**The change in volume per atom and density of states near the Fermi level of point defects in crystals that contain boron from calculation**

For 9 point defects in crystals that contain boron, the change in volume per atom and density of states near the Fermi level were computed with CP2K 2026.2 using LDA. The values are collected in the table below.

| crystal | crystal structure | defect | change in volume (%) | DOS within 0.4 eV of the Fermi level (states/eV per atom) |
|---|---|---|---|---|
| GaBSb2 | R3m | 25% Sn | 3.1 | 0.2 |
| B4AsN3 | P3m1 | 16.7% C | 9.2 | 0.1 |
| Al3Ga4BAs4N4 | P3m1 | Se-doped, cell of 32 atoms | 0.6 | 0.1 |
| B4AsPN2 | P1 | 12.5% C | 0.6 | 0.1 |
| BAsC2 | Pmm2 | 25% O, +1% biaxial strain in the (100) plane | 11.4 | 0.0 |
| Ni2B | I4/mcm | 25% Ga | 10.2 | 0.7 |
| VB2 | P6/mmm | Mo-doped, cell of 24 atoms | 1.8 | 0.4 |
| FeB4 | Pnnm | 6.25% P | 5.0 | 0.4 |
| B13C2 | R-3m | 7.69% N | -4.4 | 0.1 |

The density of states near the Fermi level gives little indication of the change in volume per atom here.